# Results for crystals of space group P4mm: maximum atomic spin moments

For 6 crystals of space group P4mm, the table gives the maximum atomic spin moments as calculated with rSCAN. The calculations were run in VASP. The crystal structures used here were relaxed beforehand with r2SCAN. The mean atomic mass is taken from the formula of each crystal and does not come from the calculations.

\begin{tabular}{lrr}
\hline
crystal & mean atomic mass (u) & max. spin moment of an atom (μB) \\
\hline
TiFeNiPt & 89 & 2.979 \\
Fe5Co2Ni2Pt & 71 & 3.158 \\
Fe5Ni2Pd2Pt & 80 & 3.165 \\
FeCoNiPt & 92 & 3.204 \\
Mn3Pb & 93 & 3.929 \\
MnFeNiPt & 91 & 3.974 \\
\hline
\end{tabular}

- The two ends of the maximum atomic spin moment column are MnFeNiPt, whose value of 3.974 μB is the largest, and TiFeNiPt, whose value of 2.979 μB is the smallest.
- As a general tendency, the mean atomic mass and the maximum atomic spin moment rise together: crystals whose mean atomic mass is higher usually have a larger maximum atomic spin moment.
- One exception is TiFeNiPt compared with Fe5Co2Ni2Pt: its mean atomic mass is higher, 89 u against 71 u, but its maximum atomic spin moment of 2.979 μB is smaller than the 3.158 μB of Fe5Co2Ni2Pt.